Volume per atom, formation energy and density of crystals of space group Fmm2

Here 11 crystals of space group Fmm2 appear with their volume per atom, formation energy and density, each computed with r2SCAN using the unnamed code.

| crystal | volume per atom (Å³) | formation energy (eV/atom) | density (g/cm³) |
|---|---|---|---|
| SiGe4Sn3C8 | 13.14 | 0.43 | 6.09 |
| Co2SnPb3 | 20.02 | 0.34 | 11.86 |
| AlCu2Sn3 | 19.14 | 0.14 | 7.38 |
| Si2Ge3Sn3 | 26.39 | 0.08 | 4.96 |
| InAu12Sb3 | 19.21 | 0.04 | 15.36 |
| W2MoSi4Ge2 | 13.95 | -0.20 | 9.54 |
| Hg2Pb2Te3Se | 39.58 | -0.22 | 6.70 |
| Co2Ni2Si7Sn | 13.54 | -0.29 | 5.63 |
| WMo3N4 | 10.01 | -0.44 | 10.95 |
| Cs2PtBr3F3 | 29.23 | -1.82 | 4.78 |
| La3Lu3Ga2O10 | 14.08 | -3.00 | 8.13 |

Sorting by the volume per atom leaves the density without any clear pattern. To find the density, we divide the mean atomic mass (in u) by the volume per atom (in Å³) and multiply by 1.6605, which yields g/cm³. AlCu2Sn3 and InAu12Sb3 match closely in volume per atom, 19.14 Å³ against 19.21 Å³, but not in density, 7.38 g/cm³ against 15.36 g/cm³.

The calculations do not establish that all of these crystals can be made. Some of them are purely theoretical.